## Calculated Fermi velocity, density of states near the Fermi level, volume per atom and density of crystals that contain vanadium

Calculations with PBE+D3(BJ), carried out in VASP, gave the Fermi velocity, density of states near the Fermi level, volume per atom and density of 6 crystals that contain vanadium shown in the table.

```
crystal,mean Fermi velocity (×10⁵ m/s),DOS within 0.2 eV of the Fermi level (states/eV per atom),volume per atom (Å³),density (g/cm³)
VGeBC (R3m),2.461,0.585,11.491,5.3
VS2 (R-3m),3.249,0.704,16.453,3.9
VSe2 (R3m),2.232,0.442,18.998,6.1
VSe2 (R-3m),3.346,0.641,19.213,6.0
VTeSe (P3m1),3.101,0.596,21.439,6.6
VSBrCl (Imm2),1.292,0.595,22.433,3.7
```

- Crystals with a higher density of states near the Fermi level generally had a higher Fermi velocity, although the trend was not strict.
- An exception was VS2, whose density of states near the Fermi level of 0.704 states/eV per atom exceeded the 0.641 states/eV per atom of VSe2 (R-3m), while its Fermi velocity of 3.249 ×10⁵ m/s was lower than the 3.346 ×10⁵ m/s of VSe2 (R-3m).
- The highest density of states near the Fermi level in the set belonged to VS2, at 0.704 states/eV per atom, while VSe2 (R3m) had the lowest density of states near the Fermi level, at 0.442 states/eV per atom.
- Although the density of states near the Fermi level of VTeSe (0.596 states/eV per atom) was close to that of VSBrCl (0.595 states/eV per atom), the Fermi velocity differed markedly, at 3.101 ×10⁵ m/s against 1.292 ×10⁵ m/s.